For each of 12 point defects in crystals that contain tin, the table gives the distance to the site's neighbours and change in volume per atom as calculated with r2SCAN in VASP.

```
crystal,crystal structure,defect,mean distance to neighbours (Å),change in volume (%)
Hf2GeSnO8,Immm,"Ta-doped, cell of 36 atoms",2.014,0.10
ZnSnO3,R-3,25% Ta,2.020,1.10
Ge5Sn3,P-43m,8.33% C,2.101,-4.88
Si4GeSn,Cm,"P-doped, cell of 36 atoms",2.421,-0.24
SnO2,rutile,12.5% Ge,2.511,18.82
Si4Sn,C2/m,16.7% Bi,2.692,0.46
Si8GeSn3,P31m,4.17% Sb,2.712,1.65
MgCu4Sn,F-43m,"Sb-doped, cell of 24 atoms",2.952,0.48
Ge4Sn3Te6Se,Cm,"Al-doped, cell of 42 atoms",2.963,-0.72
SnAs,rock salt,3.7% Sb,2.981,0.89
Ag3Au3Sn2,P-6m2,"Bi-doped, cell of 24 atoms",3.086,1.66
Nb2SnC,P6_3/mmc,25% Sb,3.097,0.20
```

No clear relation between change in volume per atom and distance to the site's neighbours appears in this table. Crystals that contain oxygen (3 in the table) average 6.67 % in change in volume per atom, against −0.06 % for the others.